### Crystals that contain germanium and their calculated density and volume per atom

Each row is one of 7 crystals that contain germanium, and the columns give the density and volume per atom. The numbers are calculated, using PBEsol+D3(BJ) as implemented in GPAW.

```
crystal	structure	density (g/cm³)	volume per atom (Å³)
Mg5Ge	F-43m	2.38	22.5
MgAl2Ge2	P-3m1	3.93	18.9
FeGe2	I4/mcm	8.30	13.4
Cu3Ge	P-6m2	8.86	12.3
Fe2Ge	P6/mmm	8.89	11.5
Fe3Ge	Fm-3m	9.04	11.0
Ni3Ge	Cu3Au type	9.60	10.8
```

The density is highest for Ni3Ge (9.60 g/cm³) and lowest for Mg5Ge (2.38 g/cm³). The ranking by volume per atom and the ranking by density are mirror images here: first by one is last by the other, all the way through.